## Computed volume per atom, maximum zone-centre phonon frequency without LO shift, formation energy and density for a set of crystals of space group P4/mmm that contain selenium

We report the volume per atom, maximum zone-centre phonon frequency without LO shift, formation energy and density of 13 crystals of space group P4/mmm that contain selenium, calculated at the MACE-MPA-0 level with MACE 0.3.16.

```
crystal      volume per atom (Å³)  max. phonon at Γ, no LO shift (cm⁻¹)  formation energy (eV/atom)  density (g/cm³)
Pb2TeSe                      33.0                                    73                      −0.468              7.8
Hg2Sn2Te3Se                  29.8                                    99                      −0.202              7.7
Pb6TeSe2S3                   29.8                                   203                      −0.500              7.5
TiPbSeO2                     16.7                                   340                      −1.682              7.3
ZrPbSeO2                     19.8                                   359                      −1.924              6.9
La2AlRuSe6                   23.8                                   322                      −0.900              6.1
Sn2TeSe                      30.3                                    81                      −0.346              6.1
Ge4Te3Se                     26.0                                   156                      −0.112              6.0
SrTi2SnSe6                   24.7                                   219                      −0.916              5.2
Ti2GaCuSe6                   23.8                                   233                      −0.263              4.9
CaCuSe2                      23.4                                   212                      −0.919              4.6
BaCa2PbSe                    38.7                                   214                      −0.898              4.3
Na3SeS2                      20.2                                   235                      −0.607              2.9
```

Values of the volume per atom range from 16.7 Å³ for TiPbSeO2 to 38.7 Å³ for BaCa2PbSe. The volume per atom and the maximum zone-centre phonon frequency without LO shift broadly move in opposite directions: where the former is larger, the latter is usually lower. Comparing BaCa2PbSe with Hg2Sn2Te3Se illustrates a departure from the trend. With a volume per atom of 38.7 Å³ against 29.8 Å³, BaCa2PbSe might be expected to follow the pattern, yet its maximum zone-centre phonon frequency without LO shift of 214 cm⁻¹ is higher than the 99 cm⁻¹ found for Hg2Sn2Te3Se. Likewise, SrTi2SnSe6 exceeds CaCuSe2 in volume per atom, with a larger value of 24.7 Å³ against 23.4 Å³, whilst its maximum zone-centre phonon frequency without LO shift of 219 cm⁻¹ is higher than the 212 cm⁻¹ obtained for CaCuSe2. For Pb6TeSe2S3 and Sn2TeSe, the volume per atom differs only slightly (29.8 Å³ versus 30.3 Å³), while the maximum zone-centre phonon frequency without LO shift differs clearly (203 cm⁻¹ versus 81 cm⁻¹).